For 12 crystals that contain gallium, the shear modulus and maximum zone-centre phonon frequency without LO shift were calculated with PET-OMAD-S in UPET 0.3.1. The results follow.

```
crystal                shear modulus (GPa)  max. phonon at Γ, no LO shift (cm⁻¹)
ScGaN2 (R-3m)                           97                                 627.0
Ga5BP2N4 (P3m1)                         79                                 883.4
Al2Ga2PN3 (Pmm2)                        74                                 664.6
Ga6AsPN4 (P3m1)                         59                                 652.0
AlGa2BAs4 (P3m1)                        42                                 595.5
LiGaSi (half-Heusler)                   42                                 356.4
AlGa2AsP2 (Imm2)                        41                                 418.5
Ga3Sb2P (Imm2)                          32                                 340.2
Ga2InSb2As (I-4m2)                      23                                 225.8
Ga2CdSnSb4 (Cm)                         21                                 203.9
BaGa2 (P4/nmm)                          15                                 167.2
NaLi2Ga2 (I4/mmm)                       14                                 356.2
```

Of all entries, ScGaN2 has the highest shear modulus, at 97 GPa. NaLi2Ga2 has the lowest, at 14 GPa. Crystals with a higher shear modulus tend to have a higher maximum zone-centre phonon frequency without LO shift as well. The trend does not hold for ScGaN2 against Al2Ga2PN3. Although ScGaN2 has a higher shear modulus, 97 GPa compared with 74 GPa, its maximum zone-centre phonon frequency without LO shift of 627.0 cm⁻¹ is lower than the 664.6 cm⁻¹ of Al2Ga2PN3. Averaged over the 4 crystals that contain nitrogen, the shear modulus is 77 GPa. The remaining crystals average 29 GPa. Not all of these crystals need be attainable in practice. Calculations of this type cannot decide that, and some exist only on paper.